We calculated the volume per atom and Fermi velocity of 14 crystals that contain copper using r2SCAN as implemented in VASP 6.6.1, and the results are collected in the following table.

| crystal | volume per atom (Å³) | mean Fermi velocity (×10⁵ m/s) |
|---|---|---|
| NiCuRu (Imm2) | 11.955 | 2.13 |
| AlCu3 (Pmmm) | 12.155 | 10.65 |
| Cu3Ir (Cmmm) | 12.649 | 5.40 |
| CoCuPt (I4mm) | 12.832 | 4.58 |
| TaAlCoCu (P4mm) | 13.134 | 3.77 |
| AlCu2Au (Heusler) | 13.716 | 12.99 |
| Ti2CuRu (P4mm) | 14.446 | 2.76 |
| MgCu (CsCl type) | 15.117 | 12.05 |
| AlCuAg2 (Cm) | 15.129 | 10.69 |
| InCuAg (I4mm) | 16.853 | 12.63 |
| Cu2TeSe (P-6m2) | 18.752 | 6.42 |
| CuAu2Bi (Heusler) | 19.469 | 8.51 |
| CuPbS2 (P4/mmm) | 20.488 | 5.04 |
| CdCuSe2 (R3m) | 24.189 | 4.04 |

The data do not reveal a clear dependence of the volume per atom on the Fermi velocity. The volume per atom is largest for CdCuSe2 (24.189 Å³) and smallest for NiCuRu (11.955 Å³).